Below are calculated values of maximum gap near the Fermi level, outward shift of the neighbours and maximum shift of a host atom for 16 point defects in crystals that contain zinc. The calculations used PBEsol in VASP.

```
crystal,crystal structure,defect,max. gap near the Fermi level (eV),mean outward shift of neighbours (Å),max. shift of a host atom (Å)
ZnCd3Te4,P-43m,"Te vacancy, cell of 31 atoms",1.3,-0.377,0.784
MgZnO2,R-3m,"Zn vacancy, cell of 31 atoms",2.4,0.101,0.125
Zn2SeS,R3m,"Se-on-S antisite, cell of 28 atoms",1.4,0.090,0.093
MgZn3O4,Amm2,"Zn-on-Mg antisite, cell of 32 atoms",1.0,0.010,0.014
Zn2Al3GaO8,R-3m,"Ga-on-Zn antisite, cell of 28 atoms",3.1,-0.011,0.029
Zn6Se5S,Cm,"S-on-Zn antisite (site 3 of 6), cell of 24 atoms",0.6,0.104,0.237
Mg3ZnS3O,Amm2,"Mg-on-Zn antisite, cell of 32 atoms",2.2,0.064,0.081
Zn4Si3GeN8,P1,"Zn vacancy (site 1 of 4), cell of 31 atoms",2.7,0.122,0.167
ZnSiO3,C2/m,"O vacancy (site 2 of 3), cell of 29 atoms",3.2,-0.159,0.550
Mg5ZnO6,C2/m,"O vacancy (next to 4 Mg and 2 Zn), cell of 23 atoms",2.1,-0.034,0.268
ZnCdTe2,P-4m2,"Te vacancy, cell of 31 atoms",1.3,-0.117,0.855
Zn2TeSe,Cm,"Se-on-Te antisite, −1.5% biaxial strain in the (11-20) plane, cell of 32 atoms",0.5,-0.135,0.141
Mg4ZnO5,C2/m,"O vacancy (next to 4 Mg and 2 Zn), cell of 29 atoms",2.8,-0.047,0.320
ZnCdSe2,P3m1,"Se vacancy (next to 4 Cd), cell of 31 atoms",1.0,-0.334,0.732
Zn3SeS2,P3m1,"Se vacancy, cell of 23 atoms",1.2,-0.245,0.456
Mg3ZnO4,Pm-3m,"O vacancy (next to 6 Mg), cell of 31 atoms",1.4,0.018,0.018
```

The maximum gap near the Fermi level ranges from 0.5 eV for the Se-on-Te antisite in Zn2TeSe to 3.2 eV for the O vacancy in ZnSiO3. These data show no clear trend of maximum gap near the Fermi level with outward shift of the neighbours. Split the table into the 5 crystals that contain selenium and the rest. The mean maximum gap near the Fermi level is 0.9 eV for the first group and 2.1 eV for the second.